Here are 13 crystals of space group Cc that contain antimony, each with its band gap and density as calculated with PBEsol in VASP.

| crystal | band gap (eV) | density (g/cm³) |
|---|---|---|
| Al3Sb2As | 1.107 | 4.1 |
| Sc2Al2GaSb5 | 0.716 | 4.4 |
| Al3GaSb4 | 0.730 | 4.5 |
| Al2GaSb3 | 0.887 | 4.7 |
| AlGaInSb3 | 0.340 | 5.2 |
| AlIn2Sb3 | 0.229 | 5.3 |
| GaIn2Sb3 | 0.000 | 5.7 |
| BiSbS3 | 0.464 | 5.9 |
| GaB2Sb3 | 0.297 | 6.0 |
| BiSbSe3 | 0.224 | 7.0 |
| BiSbTe3 | 0.000 | 7.4 |
| BiSbN2O | 0.456 | 7.8 |
| TaNbSb2 | 0.000 | 10.4 |

The density is highest for TaNbSb2 (10.4 g/cm³) and lowest for Al3Sb2As (4.1 g/cm³). The density mostly goes down as the band gap goes up.

BiSbN2O and GaIn2Sb3 go against this. BiSbN2O has the larger band gap (0.456 eV against 0.000 eV), yet its density is higher (7.8 g/cm³ against 5.7 g/cm³). The 6 crystals that contain aluminium have a mean density of 4.7 g/cm³, the rest one of 7.2 g/cm³. With PBEsol, band gaps usually come out smaller than in measurements. Keep in mind that some of these crystals have only been described on paper. The calculations do not tell us whether all of them can be made.